# Calculated formation energy, mean nearest-neighbour distance and effective electron mass of crystals of space group Pmn2_1

For 8 crystals of space group Pmn2_1, the table reports the formation energy, mean nearest-neighbour distance and effective electron mass. All entries come from r2SCAN calculations that we run in the unnamed code.

\begin{tabular}{lrrr}
\hline
crystal & formation energy (eV/atom) & mean nearest-neighbour distance (Å) & electron mass (mₑ) \\
\hline
ScGaO3 & -2.716 & 1.9574 & 1.574 \\
GdYSc2O6 & -3.837 & 2.1211 & 2.675 \\
CsRbPb2Br6 & -1.599 & 3.1034 & 0.670 \\
Li2ZnSiS4 & -1.186 & 2.2173 & 0.315 \\
ZnHgSe2 & -0.536 & 2.5013 & 0.044 \\
CaBi2O6 & -1.370 & 2.1166 & 0.851 \\
CsRbPb2Cl6 & -1.766 & 2.9532 & 0.852 \\
CsRbPb2I6 & -1.337 & 3.3241 & 0.546 \\
\hline
\end{tabular}

GdYSc2O6 has the largest effective electron mass in the table (2.675 mₑ), and ZnHgSe2 has the smallest effective electron mass (0.044 mₑ). A higher formation energy mostly goes with a smaller effective electron mass in this set. The trend does not hold for CaBi2O6 and CsRbPb2Br6. Although the formation energy of CaBi2O6 is higher (-1.370 eV/atom against -1.599 eV/atom), its effective electron mass is larger (0.851 mₑ against 0.670 mₑ). The series CsRbPb2Cl6 0.852 mₑ, CsRbPb2Br6 0.670 mₑ, CsRbPb2I6 0.546 mₑ differs in one element only, taken down a group, and shows an effective electron mass that falls throughout.